The electronic permittivity, effective hole mass and formation energy of crystals of space group I4mm

My calculations with PBEsol in VASP gave the electronic permittivity, effective hole mass and formation energy of the 13 crystals of space group I4mm shown in the table. Unlike the other columns, the mean atomic mass comes from the formula and not from the calculations.

```json
[
  {"crystal": "LuMgAlO4", "electronic relative permittivity": 4.73, "mean atomic mass (u)": 41, "hole mass (mₑ)": 1.14, "formation energy (eV/atom)": -2.564},
  {"crystal": "Sr4H4BrCl3", "electronic relative permittivity": 3.81, "mean atomic mass (u)": 45, "hole mass (mₑ)": 0.86, "formation energy (eV/atom)": -1.598},
  {"crystal": "ZrTiSn2O6", "electronic relative permittivity": 6.89, "mean atomic mass (u)": 47, "hole mass (mₑ)": 0.47, "formation energy (eV/atom)": -2.446},
  {"crystal": "BaLaAlO4", "electronic relative permittivity": 4.61, "mean atomic mass (u)": 52, "hole mass (mₑ)": 1.20, "formation energy (eV/atom)": -3.200},
  {"crystal": "Sr4H4Br3Cl", "electronic relative permittivity": 4.01, "mean atomic mass (u)": 52, "hole mass (mₑ)": 0.75, "formation energy (eV/atom)": -1.538},
  {"crystal": "BaTi2PbO6", "electronic relative permittivity": 6.73, "mean atomic mass (u)": 54, "hole mass (mₑ)": 0.87, "formation energy (eV/atom)": -2.817},
  {"crystal": "SrLaInO4", "electronic relative permittivity": 4.54, "mean atomic mass (u)": 58, "hole mass (mₑ)": 0.71, "formation energy (eV/atom)": -2.591},
  {"crystal": "TiSnPb2O6", "electronic relative permittivity": 6.84, "mean atomic mass (u)": 68, "hole mass (mₑ)": 0.61, "formation energy (eV/atom)": -1.944},
  {"crystal": "Cs2TeBrCl5", "electronic relative permittivity": 3.52, "mean atomic mass (u)": 72, "hole mass (mₑ)": 1.85, "formation energy (eV/atom)": -1.364},
  {"crystal": "HfTiPb2O6", "electronic relative permittivity": 6.91, "mean atomic mass (u)": 74, "hole mass (mₑ)": 0.51, "formation energy (eV/atom)": -2.528},
  {"crystal": "Cs2AgBiIBr5", "electronic relative permittivity": 5.76, "mean atomic mass (u)": 111, "hole mass (mₑ)": 0.33, "formation energy (eV/atom)": -1.220},
  {"crystal": "Cs2AgBiI5Br", "electronic relative permittivity": 7.09, "mean atomic mass (u)": 130, "hole mass (mₑ)": 0.31, "formation energy (eV/atom)": -1.075},
  {"crystal": "Hg2IF", "electronic relative permittivity": 6.00, "mean atomic mass (u)": 137, "hole mass (mₑ)": 0.66, "formation energy (eV/atom)": -0.713}
]
```

- I found the highest electronic permittivity for Cs2AgBiI5Br, at 7.09, while the lowest belongs to Cs2TeBrCl5, at 3.52.
- In general I found that a higher electronic permittivity goes together with a smaller effective hole mass, but not in every case.
- I noticed at least one case that does not fit. With 4.73, the electronic permittivity of LuMgAlO4 is higher than the 4.01 of Sr4H4Br3Cl, but the effective hole mass of LuMgAlO4 is larger, at 1.14 mₑ against 0.75 mₑ.
- The comparison of BaLaAlO4 with Sr4H4BrCl3 breaks the tendency too: BaLaAlO4 has a higher electronic permittivity, 4.61 rather than 3.81, but an effective hole mass that is larger, 1.20 mₑ rather than 0.86 mₑ.